Listed here are 18 films that contain tellurium together with their band gap and mean nearest-neighbour distance, which were computed with PBEsol using GPAW.

| crystal | crystal structure | film | band gap (eV) | mean nearest-neighbour distance (Å) |
|---|---|---|---|---|
| HgCdTe2(11-20) | P3m1 | 4.6 Å | 1.942 | 2.726 |
| MgZnTe2(11-20) | R3m | 6.6 Å | 1.807 | 2.631 |
| ZnCdTe2(11-20) | R3m | 8.8 Å | 1.621 | 2.638 |
| BaTe(110) | rock salt | 9.8 Å | 1.471 | 3.357 |
| CdTe(110) | zinc blende | 11.6 Å | 1.306 | 2.767 |
| MgTe2(110) | Pa-3 | 7.4 Å | 0.911 | 2.788 |
| RhTe2(10-10) | CdI2 type | 6.8 Å | 0.000 | 2.588 |
| Te2S(0001) | – | 12 Å, S at the surface | 0.000 | 2.864 |
| ReTeS(001) | F-43m | 10.0 Å | 0.000 | 2.449 |
| CdSnTe2(11-20) | R-3m | 6.5 Å | 0.000 | 2.900 |
| InTe(110) | rock salt | 8.7 Å | 0.000 | 2.973 |
| Rh3Te4(001) | C2/m | 5.9 Å | 0.000 | 2.580 |
| ZnCrTe2(11-20) | R-3m | 5.9 Å | 0.000 | 2.732 |
| ZrMoTe8(100) | P422 | 19.4 Å | 0.000 | 2.832 |
| LiSbTe2(100) | P-42_1m | 3.7 Å | 0.000 | 2.773 |
| CoTe(10-10) | NiAs type | 13.3 Å | 0.000 | 2.522 |
| Pt2Te3Se(010) | Cm | 8.0 Å | 0.000 | 2.545 |
| Ge3Sn3Te4O8(001) | – | 8 Å, Te at the surface | 0.000 | 2.131 |

Among the entries, BaTe(110) has the largest mean nearest-neighbour distance at 3.357 Å, while Ge3Sn3Te4O8(001) has the smallest, at 2.131 Å. The values give no clear sign that the band gap depends on the mean nearest-neighbour distance here. HgCdTe2(11-20) and LiSbTe2(100) have nearly the same mean nearest-neighbour distance, 2.726 Å and 2.773 Å, but clearly different values of the band gap, 1.942 eV and 0.000 eV.